# Films that contain antimony and their electron affinity, ionisation energy and band gap

The table lists the electron affinity, ionisation energy and band gap of 11 films that contain antimony, calculated with r2SCAN in VASP 6.6.1. The calculations used structures that had previously been relaxed with PBEsol.

```
crystal,crystal structure,film,electron affinity (eV),ionisation energy (eV),band gap (eV)
CaMg2Sb2(0001),P-3m1,22.4 Å,2.57,3.98,1.4
CdSb(001),Pbca,4.3 Å,3.43,4.57,1.1
In3SbAsP(010),Imm2,4.4 Å,3.69,4.97,1.3
Sb2TeSeS(010),P2_1/m,8.1 Å,3.75,5.16,1.4
AlGaSbAs(11-20),P3m1,4.2 Å,3.78,5.64,1.9
GaSb(110),zinc blende,8.6 Å,3.98,4.71,0.7
Al4GaSb4P(11-20),R3m,8.5 Å,4.17,5.14,1.0
Al6Sb3AsP2(010),Cm,18.6 Å,4.31,4.95,0.6
Al3GaSb3P(010),Cm,10.6 Å,4.36,5.11,0.7
PtSb2(001),Pa-3,6.5 Å,4.49,4.75,0.3
Ga4InSbAs4(11-20),R3m,6.2 Å,4.68,5.09,0.4
```

Of all crystals listed, Ga4InSbAs4(11-20) has the largest electron affinity (4.68 eV), while CaMg2Sb2(0001) has the smallest electron affinity (2.57 eV). In most cases, the crystals with the larger band gap have the smaller electron affinity. AlGaSbAs(11-20) and CdSb(001) run against this tendency. AlGaSbAs(11-20) has the larger band gap of the two (1.9 eV against 1.1 eV), yet its electron affinity is larger (3.78 eV against 3.43 eV).